Calculated surface energy and mean nearest-neighbour distance for films with (100) faces

We calculated the surface energy and mean nearest-neighbour distance of 19 films with (100) faces with PET-OMAD-S, using UPET 0.3.1. The results are shown in the table below.

| crystal | crystal structure | film | surface energy (J/m²) | mean nearest-neighbour distance (Å) |
|---|---|---|---|---|
| Al3Sn(100) | I4/mmm | 6.4 Å | 0.71 | 2.938 |
| LiZr(100) | P4/nmm | 4.5 Å | 1.28 | 2.931 |
| Li3In(100) | I4/mmm | 4.2 Å | 0.62 | 2.797 |
| WSiGe(100) | C2/m | 12.0 Å | 1.99 | 2.594 |
| TaSiAs(100) | P4/nmm | 5.3 Å | 2.13 | 2.575 |
| TiTaSi3Ge(100) | C2 | 8.5 Å | 2.00 | 2.552 |
| In3AsP2(100) | I-4m2 | 6.3 Å | 0.67 | 2.551 |
| W2MoSi4Ge2(100) | Fmm2 | 9.2 Å | 1.98 | 2.551 |
| TaAs(100) | I4_1md | 3.5 Å | 1.97 | 2.529 |
| TiSe(100) | Pnma | 9.6 Å | 1.46 | 2.486 |
| Cd4HgS5(100) | I-4m2 | 6.3 Å | 0.41 | 2.471 |
| HfNiGe2(100) | Pmn2_1 | 3.9 Å | 1.34 | 2.413 |
| NbS2(100) | rutile | 9.0 Å | 0.57 | 2.369 |
| Ni2Si(100) | Pnma | 7.4 Å | 2.06 | 2.293 |
| GaIn2As2N(100) | Imm2 | 5.8 Å | 0.51 | 2.184 |
| Ti2SiC(100) | P2_1/m | 9.3 Å | 1.46 | 2.180 |
| Hf2TiN3(100) | P2_1/m | 10.8 Å | 2.79 | 2.100 |
| HfTiN(100) | Pmn2_1 | 6.3 Å | 2.42 | 2.025 |
| NbWO4(100) | Cmmm | 14.1 Å | 1.56 | 1.962 |

The crystal with the highest surface energy is Hf2TiN3(100) (2.79 J/m²), and the one with the lowest surface energy is Cd4HgS5(100) (0.41 J/m²). It is natural to ask whether the mean nearest-neighbour distance and the surface energy are linked. For the crystals in this table, there is no clear sign that they are. It is instructive to compare TiSe(100) with Cd4HgS5(100). Their mean nearest-neighbour distance is almost the same (2.486 Å and 2.471 Å), yet the surface energy is 1.46 J/m² for TiSe(100) and 0.41 J/m² for Cd4HgS5(100).